### Change in volume per atom and distance to the site's neighbours for a set of point defects in crystals that contain indium

Calculated change in volume per atom and distance to the site's neighbours are tabulated for 13 point defects in crystals that contain indium. Calculations were done with PET-MAD-S 1.6 in UPET 0.3.1.

```
crystal	crystal structure	defect	change in volume (%)	mean distance to neighbours (Å)
GaInSb2	Cm	Zn-doped, cell of 32 atoms	-0.42	2.869
AlGaIn2As4	P3m1	Si-doped, cell of 32 atoms	-0.02	2.463
In2HgSe4	I-4	Al-doped, cell of 35 atoms	-0.80	2.428
InAlN2	Pmn2_1	6.25% O	0.04	2.071
GaIn2P3	P3m1	Ge-doped, cell of 24 atoms	-1.99	2.370
In2Cu3Pd3	Pmm2	16.7% Au	2.52	2.762
GaIn2Sb2As	Pmn2_1	Se-doped, cell of 24 atoms	1.11	2.746
In2SbAs	R3m	Si-doped, cell of 28 atoms	-1.95	2.566
InSb	zinc blende	P-doped, cell of 32 atoms	-1.91	2.614
In2PN	R3m	C-doped, cell of 28 atoms	0.35	2.230
Ga3In2As5	R3m	20% Bi	6.47	2.820
Al7InP4N4	Cm	14.3% Ge	0.80	1.953
Ga2InP3	Cm	8.33% Zn	-0.10	2.373
```

The largest distance to the site's neighbours is found for Zn-doped GaInSb2 (2.869 Å), the smallest for Al7InP4N4 with 14.3% Ge (1.953 Å). No clear relation between the distance to the site's neighbours and the change in volume per atom is seen in this table. The 3 crystals that contain nitrogen have a mean distance to the site's neighbours of 2.085 Å, the others a mean of 2.601 Å.